The table listed the volume per atom, density and formation energy of 8 crystals that contain mercury, calculated with PBE+D3(BJ) in Quantum ESPRESSO. Unlike the other columns, the mean atomic mass was derived from the formula rather than calculated.

| crystal | mean atomic mass (u) | volume per atom (Å³) | density (g/cm³) | formation energy (eV/atom) |
|---|---|---|---|---|
| HgIF (P-4m2) | 115.5 | 26.7 | 7.2 | -0.960 |
| HgICl (P-4m2) | 121.0 | 33.9 | 5.9 | -0.618 |
| HgIBr (P-4m2) | 135.8 | 36.5 | 6.2 | -0.605 |
| MgHgTeSe (R3m) | 107.9 | 30.5 | 5.9 | -0.556 |
| KNaHgTe2 (P-4m2) | 103.6 | 36.5 | 4.7 | -0.406 |
| HgS (zinc blende) | 116.3 | 25.8 | 7.5 | -0.220 |
| HgO (rock salt) | 108.3 | 14.6 | 12.3 | -0.187 |
| HgPbTeSe (R3m) | 153.6 | 38.0 | 6.7 | -0.146 |

The table showed a tendency for crystals of larger volume per atom to have a lower density. Compared with HgICl, HgPbTeSe had a larger volume per atom, 38.0 Å³ against 33.9 Å³, but a higher density, 6.7 g/cm³ against 5.9 g/cm³, contrary to the tendency. The higher density of HgPbTeSe compared with HgICl came from the heavier atoms of HgPbTeSe, with a mean atomic mass of 153.6 u against 121.0 u. This outweighed its larger volume per atom. The density ranged from 4.7 g/cm³ for KNaHgTe2 to 12.3 g/cm³ for HgO.